## Results for crystals that contain zirconium, densities of states near the Fermi level

Here are the calculated densities of states near the Fermi level for 7 crystals that contain zirconium, obtained with PBEsol in Elk. The crystal structures had been relaxed with r2SCAN before these calculations. The mean atomic masses are taken from the formulas and were not calculated.

```
crystal	mean atomic mass (u)	DOS within 0.2 eV of the Fermi level (states/eV per atom)
ZrTiN2 (P-6m2)	42	0.29
ZrN (rock salt)	53	0.33
ZrC (rock salt)	52	0.16
ZrHfAl4 (F-43m)	63	0.36
Zr2TiTaN2 (Amm2)	73	0.45
ZrTe (NiAs type)	109	0.43
ZrCuHg2 (F-43m)	139	0.42
```

There is a tendency for the density of states near the Fermi level to be higher in crystals whose mean atomic mass is higher. Not every pair follows the tendency. ZrCuHg2 has a higher mean atomic mass than Zr2TiTaN2 (139 u against 73 u), yet its density of states near the Fermi level of 0.42 states/eV per atom is lower than the 0.45 states/eV per atom of Zr2TiTaN2.